Calculated effective electron mass, band gap and mean nearest-neighbour distance of crystals that contain lithium

Included here are 14 crystals that contain lithium, each with its effective electron mass, band gap and mean nearest-neighbour distance. The calculations were carried out in GPAW 26.7.0 at the LDA level.

| crystal | electron mass (mₑ) | band gap (eV) | mean nearest-neighbour distance (Å) |
|---|---|---|---|
| LiI (rock salt) | 0.58 | 4.285 | 2.9111 |
| LiZnSb (P6_3mc) | 0.12 | 0.434 | 2.6677 |
| LiAlTe2 (I-42d) | 0.37 | 2.177 | 2.6246 |
| LiGaTe2 (I-42d) | 0.47 | 1.644 | 2.6175 |
| NaLiS (P4/nmm) | 0.31 | 3.192 | 2.5273 |
| LiAlS2 (R-3m) | 0.50 | 2.392 | 2.4406 |
| Li3P (P6_3/mmc) | 0.28 | 0.527 | 2.4316 |
| Li4Cl3F (Pm-3m) | 0.48 | 5.524 | 2.4044 |
| LiInO2 (I4_1/amd) | 0.31 | 2.082 | 2.1487 |
| LiF (rock salt) | 0.93 | 9.372 | 1.9728 |
| Li6H5F (C2/m) | 0.50 | 3.579 | 1.9705 |
| LiScO2 (P4_12_12) | 0.61 | 4.330 | 1.9406 |
| Li2PdH4 (I4/mmm) | 0.32 | 0.984 | 1.7799 |
| Li2NiH4 (I4/mmm) | 0.40 | 0.360 | 1.6665 |

The values of band gap span from 0.360 eV (Li2NiH4) up to 9.372 eV (LiF). Crystals with a larger band gap generally also have a larger effective electron mass, although the pattern is not without exceptions. The trend does not hold for NaLiS and LiGaTe2. Although NaLiS has the larger band gap of the two (3.192 eV versus 1.644 eV), its effective electron mass of 0.31 mₑ is smaller than that of LiGaTe2 (0.47 mₑ). Taking only the 3 crystals that contain fluorine, the mean band gap comes to 6.158 eV. The other crystals give a mean of 2.037 eV.

As is usual for LDA, the calculated band gaps here are likely to be smaller than measured values.